# Calculated volume per atom and density of crystals of two elements

For 10 crystals of two elements, the table lists volume per atom and density. These are calculated values, obtained with r2SCAN+rVV10 in VASP. The mean atomic mass follows from the formula alone and needs no calculation of this kind.

| crystal | mean atomic mass (u) | volume per atom (Å³) | density (g/cm³) |
|---|---|---|---|
| LiCl (rock salt) | 21.20 | 16.1 | 2.2 |
| BP (NiAs type) | 20.89 | 10.3 | 3.4 |
| SiF (R-3m) | 23.54 | 11.5 | 3.4 |
| YB6 (Pm-3m) | 21.97 | 9.7 | 3.7 |
| CaO (CsCl type) | 28.04 | 12.2 | 3.8 |
| MgSe (rock salt) | 51.64 | 20.2 | 4.2 |
| BaCu (rock salt) | 100.44 | 35.4 | 4.7 |
| PbS2 (fluorite) | 90.44 | 25.0 | 6.0 |
| PtS2 (R3m) | 86.40 | 17.8 | 8.1 |
| BBi (zinc blende) | 109.89 | 20.4 | 8.9 |

The table suggests that the mean atomic mass tends to be higher in crystals whose volume per atom is larger, at least as a rule. There are exceptions, such as LiCl compared with SiF. The volume per atom is larger for LiCl, at 16.1 Å³ rather than 11.5 Å³, and yet the mean atomic mass is lower, at 21.20 u rather than 23.54 u. The volume per atom is largest for BaCu, at 35.4 Å³, and smallest for YB6, at 9.7 Å³.